### Table of formation energy and median optical transition energy for crystals of three elements

The table lists 7 crystals of three elements. For each, it gives the formation energy and median optical transition energy. The values were calculated with HSE06 in VASP 6.6.1.

| crystal | formation energy (eV/atom) | median optical transition energy (eV) |
|---|---|---|
| MgAs2P2 (P2_1/c) | −0.31 | 5.10 |
| GaInS3 (Cc) | −0.70 | 7.15 |
| Ba3SnO4 (Amm2) | −2.31 | 8.41 |
| Mg5HgO6 (P-6m2) | −2.25 | 10.01 |
| NbTlF8 (Amm2) | −2.64 | 11.99 |
| Mg5ZnO6 (P-6m2) | −2.58 | 12.47 |
| TaTlF8 (Amm2) | −2.69 | 12.56 |

The formation energy was highest for MgAs2P2 (−0.31 eV/atom) and lowest for TaTlF8 (−2.69 eV/atom). We saw a tendency in the table. Where the median optical transition energy was higher, the formation energy was mostly lower. An exception appeared with Mg5HgO6. Its median optical transition energy of 10.01 eV exceeded the 8.41 eV of Ba3SnO4. Its formation energy of −2.25 eV/atom was nonetheless higher than that of Ba3SnO4, which was −2.31 eV/atom.